Young's modulus, formation energy and volume per atom of crystals that contain magnesium

This data set holds 12 crystals that contain magnesium with their Young's modulus, formation energy and volume per atom, all calculated with SevenNet-l3i5 using SevenNet.

| crystal | structure | Young's modulus (GPa) | formation energy (eV/atom) | volume per atom (Å³) |
|---|---|---|---|---|
| LaLuMgGe2 | Cmmm | 80.8 | −0.730 | 23.7 |
| MgScZnAl3O8 | R3m | 220.4 | −2.843 | 10.4 |
| Mg2SiGeN4 | Pc | 227.1 | −0.906 | 11.5 |
| MgBeSi2As4 | I-4 | 65.7 | −0.233 | 21.6 |
| MgZnPd | Imma | 89.6 | −0.552 | 16.7 |
| MgAg2SnS4 | Ama2 | 38.3 | −0.541 | 24.6 |
| Sr2MgB2S6 | C2/m | 39.0 | −1.238 | 21.4 |
| Lu4MgHgS8 | F-43m | 63.8 | −1.710 | 24.2 |
| MgGaInO4 | Imma | 161.4 | −1.973 | 12.0 |
| Mg3CdO4 | Pm-3m | 193.8 | −2.155 | 11.0 |
| MgZn2Cd2HgO6 | Cm | 69.2 | −1.251 | 14.8 |
| Ba4Mg2P3Cl3 | C2/m | 28.6 | −1.386 | 31.7 |

A higher Young's modulus tended to go with a smaller volume per atom in this table. An example that did not follow was LaLuMgGe2 against Sr2MgB2S6. The Young's modulus was 80.8 GPa for LaLuMgGe2 and 39.0 GPa for Sr2MgB2S6, yet the volume per atom of LaLuMgGe2 (23.7 Å³) was larger than that of Sr2MgB2S6 (21.4 Å³). The mean Young's modulus was 161.2 GPa for the 4 crystals that contain oxygen and 79.1 GPa for the rest. Mg2SiGeN4 came out with the highest Young's modulus (227.1 GPa), while Ba4Mg2P3Cl3 had the lowest (28.6 GPa).